Computed effective electron mass, band gap and density for crystals that contain germanium

Calculations with r2SCAN in the unnamed code supply the effective electron mass, band gap and density of 9 crystals that contain germanium, which the following table sets side by side.

```json
[
  {"crystal": "Si7Ge2Sn", "structure": "Cm", "electron mass (mₑ)": 0.255, "band gap (eV)": 0.4, "density (g/cm³)": 3.496},
  {"crystal": "Mg2GeSnAs4", "structure": "I-4", "electron mass (mₑ)": 0.098, "band gap (eV)": 1.1, "density (g/cm³)": 4.284},
  {"crystal": "Ge3Sn3N8", "structure": "Cc", "electron mass (mₑ)": 0.193, "band gap (eV)": 1.6, "density (g/cm³)": 5.642},
  {"crystal": "SiGe4Sn3C8", "structure": "Fmm2", "electron mass (mₑ)": 0.358, "band gap (eV)": 1.7, "density (g/cm³)": 6.087},
  {"crystal": "MgGeSn2O6", "structure": "R3", "electron mass (mₑ)": 0.751, "band gap (eV)": 2.4, "density (g/cm³)": 5.820},
  {"crystal": "ZrHfGe2O8", "structure": "C2/m", "electron mass (mₑ)": 1.010, "band gap (eV)": 2.6, "density (g/cm³)": 6.625},
  {"crystal": "YNbSiGeO8", "structure": "I-4m2", "electron mass (mₑ)": 2.651, "band gap (eV)": 3.3, "density (g/cm³)": 4.954},
  {"crystal": "Si6GeSnO16", "structure": "C2", "electron mass (mₑ)": 0.822, "band gap (eV)": 4.7, "density (g/cm³)": 2.857},
  {"crystal": "SrGeF6", "structure": "Fm-3m", "electron mass (mₑ)": 0.637, "band gap (eV)": 7.3, "density (g/cm³)": 3.062}
]
```

- Between Mg2GeSnAs4, at 0.098 mₑ, and YNbSiGeO8, at 2.651 mₑ, lie the effective electron masses of all the other crystals.
- Where the effective electron mass is larger, the band gap tends to be larger too.
- Compare ZrHfGe2O8 with SrGeF6. The effective electron mass is larger for ZrHfGe2O8, 1.010 mₑ against 0.637 mₑ, and still the band gap of ZrHfGe2O8 is smaller: 2.6 eV against 7.3 eV.
- The mean effective electron mass reaches 0.413 mₑ in the 6 crystals that contain tin and 1.433 mₑ in the remaining crystals.

Such calculations cannot tell whether all of these crystals can be made. A few of them exist only on paper.